# Results for films with (0001) faces: band gap and electron affinity

This page gives calculated band gap and electron affinity for 12 films with (0001) faces. The calculations were done in GPAW 26.7.0 at the PBE0@PBE level. These calculations start from structures that had already been relaxed with PBE.

| crystal | crystal structure | film | band gap (eV) | electron affinity (eV) |
|---|---|---|---|---|
| MgSiO3(0001) | R-3 | 9.1 Å | 6.27 | 0.6 |
| K3P(0001) | P6_3/mmc | 15.2 Å | 1.39 | 1.5 |
| Li3Sb(0001) | P6_3/mmc | 12.5 Å | 1.99 | 1.8 |
| SiGe(0001) | R-3m | 12.9 Å, H-capped | 2.24 | 3.0 |
| Ga2O3(0001) | R-3c | 4.5 Å | 4.68 | 3.2 |
| Si2SO3(0001) | – | 7 Å, S at the surface | 4.85 | 3.5 |
| Si3N4(0001) | P6_3/m | 4.4 Å | 3.35 | 3.8 |
| SiO2(0001) | P3_121 | 9.2 Å | 6.27 | 3.9 |
| GeO2(0001) | P3_121 | 9.6 Å | 6.07 | 4.0 |
| GaInO3(0001) | R-3 | 19.1 Å | 3.73 | 4.1 |
| Ge15P2N18(0001) | – | 8 Å, P at the surface | 2.81 | 4.2 |
| In2O3(0001) | – | 10 Å, In at the surface | 3.40 | 4.6 |

Of all crystals in the table, In2O3(0001) has the largest electron affinity (4.6 eV) and MgSiO3(0001) the smallest electron affinity (0.6 eV). We see no clear connection between the band gap and the electron affinity here.